Calculated elastic constant C12, formation energy, elastic constant C44 and maximum zone-centre phonon frequency without LO shift of crystals of three elements

Values of elastic constant C12, formation energy, elastic constant C44 and maximum zone-centre phonon frequency without LO shift for 10 crystals of three elements are given below. They were calculated with CP2K at the PBE+D3(BJ) level.

```
crystal,structure,C12 (GPa),formation energy (eV/atom),C44 (GPa),"max. phonon at Γ, no LO shift (cm⁻¹)"
In4SbP3,P-43m,45.2,-0.100,35.31,297.3
GaAlN2,P-4m2,49.8,-1.014,160.91,690.3
LiAlSe2,R3m,34.5,-0.958,12.14,467.0
LiAlS2,R3m,40.6,-1.261,13.75,571.4
Rb4PBr,P-6m2,19.4,-0.748,8.52,150.9
ZnSnO3,R32,135.5,-1.456,49.17,605.7
ZnPb3S4,R-3m,69.6,-0.614,32.51,251.8
GaInTe2,R3m,17.1,-0.297,11.07,242.6
LiSbO2,R-3m,71.8,-1.257,30.55,417.0
Zn3TeSe2,P-3m1,52.3,-0.357,38.71,177.7
```

A higher maximum zone-centre phonon frequency without LO shift tends to go with a lower formation energy. This is a tendency, not a strict rule. An exception: In4SbP3 has a higher maximum zone-centre phonon frequency without LO shift than Rb4PBr (297.3 cm⁻¹ against 150.9 cm⁻¹), yet its formation energy of -0.100 eV/atom is higher than the -0.748 eV/atom of Rb4PBr.

GaAlN2 is another exception. It has the higher maximum zone-centre phonon frequency without LO shift (690.3 cm⁻¹ against 571.4 cm⁻¹ for LiAlS2), but its formation energy is higher: -1.014 eV/atom against -1.261 eV/atom. Of the crystals listed, 3 contain lithium. Their mean formation energy is -1.159 eV/atom, against -0.655 eV/atom for the others.